The table lists the longitudinal speed of sound and volume per atom of 6 crystals that contain chlorine. All values were calculated with PBEsol+D3 in SIESTA.

\begin{tabular}{lrrr}
\hline
crystal & structure & longitudinal speed of sound (km/s) & volume per atom (Å³) \\
\hline
Rb4ClF3 & Pm-3m & 3.55 & 25.95 \\
Rb3BrCl2 & P-3m1 & 2.84 & 36.83 \\
CsKAgSbCl6 & F-43m & 4.14 & 28.25 \\
NaClO3 & P2\_1/m & 4.66 & 13.15 \\
Ca2AsCl & R-3m & 4.76 & 24.99 \\
Rb4HCl3 & P4/mmm & 3.08 & 33.69 \\
\hline
\end{tabular}

Ca2AsCl came out with the highest longitudinal speed of sound (4.76 km/s), while Rb3BrCl2 had the lowest (2.84 km/s). A larger volume per atom tended to go with a lower longitudinal speed of sound in this table. An example that did not follow was CsKAgSbCl6 against Rb4ClF3. The volume per atom was 28.25 Å³ for CsKAgSbCl6 and 25.95 Å³ for Rb4ClF3, yet the longitudinal speed of sound of CsKAgSbCl6 (4.14 km/s) was higher than that of Rb4ClF3 (3.55 km/s). The 3 crystals that contain rubidium averaged 3.16 km/s in longitudinal speed of sound, while all other crystals averaged 4.52 km/s.